The lattice parameter a and bulk modulus of 12 crystals of space group P4mm that contain platinum appear in the table that follows. They come from calculations with SevenNet-l3i5, carried out in SevenNet.

```
crystal	a (Å)	bulk modulus (GPa)
MnFeNi3Pt3	3.76	267.52
FeCoPt6	3.87	244.42
Fe2Co3Pt3	3.73	221.30
Fe2Pd3Pt3	3.93	220.07
MnFeNi9Pt	3.58	199.35
AlCoAgPt	2.89	196.56
CuPtIrRu	2.73	189.76
Al3CoNiPt	2.88	180.78
Al3NiPtRu	3.02	177.58
CoNiCu3Pt	2.67	160.44
Mn3CoNiPt	3.02	135.14
TiAlCuPt	2.91	133.39
```

The lattice parameter a and the bulk modulus broadly rise together: the crystals with a larger lattice parameter a are, for the most part, those with a higher bulk modulus. This does not hold for every pair. Although the lattice parameter a of Mn3CoNiPt (3.02 Å) is larger than that of CuPtIrRu (2.73 Å), the bulk modulus of Mn3CoNiPt is lower: 135.14 GPa against 189.76 GPa. The lattice parameter a hardly distinguishes AlCoAgPt (2.89 Å) from TiAlCuPt (2.91 Å), yet their bulk moduli differ markedly, at 196.56 GPa and 133.39 GPa. It should be borne in mind that such calculations cannot tell us whether every one of these crystals can be made. Some exist only on paper.